Table: band gap and volume per atom for crystals of three elements

We ran vdW-DF-C09 calculations in SIESTA on 10 crystals of three elements and collected their band gap and volume per atom in the table below.

```
crystal           band gap (eV)  volume per atom (Å³)
Tl2BrCl (R-3m)             2.11                  33.8
AlPSe4 (I-4)               0.94                  25.4
Zn2TeSe (P3m1)             0.71                  25.3
Sr2CuS3 (Immm)             0.00                  23.1
Nb3MoS8 (Pmm2)             0.00                  18.5
Sr2ZnN2 (I4/mmm)           0.69                  18.4
VBiC2 (P3m1)               0.00                  15.7
HfTiC (R3m)                0.00                  14.4
KNiF3 (I4/mcm)             0.34                  12.7
GaAgO2 (P4/mmm)            0.00                  12.6
```

There is a rough trend in the table: a larger volume per atom mostly comes with a larger band gap. Take Sr2CuS3 (volume per atom 23.1 Å³, band gap 0.00 eV) and KNiF3 (volume per atom 12.7 Å³, band gap 0.34 eV). The first has the larger volume per atom, but its band gap is smaller, which goes against the trend.